Calculations with PBEsol in VASP were carried out for 9 films with (110) faces that contain sulfur. The table gives the resulting electron affinity, mean nearest-neighbour distance and band gap.

<table>
<tr><th>crystal</th><th>crystal structure</th><th>film</th><th>electron affinity (eV)</th><th>mean nearest-neighbour distance (Å)</th><th>band gap (eV)</th></tr>
<tr><td>CaSO4(110)</td><td>F-43m</td><td>6.0 Å</td><td>2.176</td><td>1.601</td><td>5.3</td></tr>
<tr><td>MgS(110)</td><td>rock salt</td><td>20.1 Å</td><td>3.306</td><td>2.537</td><td>1.8</td></tr>
<tr><td>PbSnS2(110)</td><td>P4/mmm</td><td>5.9 Å</td><td>2.999</td><td>2.595</td><td>1.3</td></tr>
<tr><td>Ba2MgSO6(110)</td><td>Fm-3m</td><td>8.2 Å</td><td>3.889</td><td>1.936</td><td>1.2</td></tr>
<tr><td>SnSeS(110)</td><td>Imma</td><td>5.3 Å</td><td>4.702</td><td>2.519</td><td>1.0</td></tr>
<tr><td>HgS(110)</td><td>zinc blende</td><td>6.3 Å</td><td>4.670</td><td>2.490</td><td>0.9</td></tr>
<tr><td>Cd5S3O2(110)</td><td>–</td><td>10 Å, O at the surface</td><td>4.719</td><td>2.318</td><td>0.7</td></tr>
<tr><td>PdPtS2(110)</td><td>Pmm2</td><td>12.1 Å</td><td>5.191</td><td>2.273</td><td>0.3</td></tr>
<tr><td>MgCdS2(110)</td><td>P4/mmm</td><td>15.9 Å</td><td>4.634</td><td>2.611</td><td>0.2</td></tr>
</table>

In general, the electron affinity is smaller where the band gap is larger, with some exceptions. Not every pair follows the trend, however. SnSeS(110) has a larger band gap than MgCdS2(110), with 1.0 eV compared with 0.2 eV, but its electron affinity of 4.702 eV is larger than the 4.634 eV of MgCdS2(110). Of the crystals in the table, PdPtS2(110) has the largest electron affinity at 5.191 eV, and CaSO4(110) the smallest at 2.176 eV.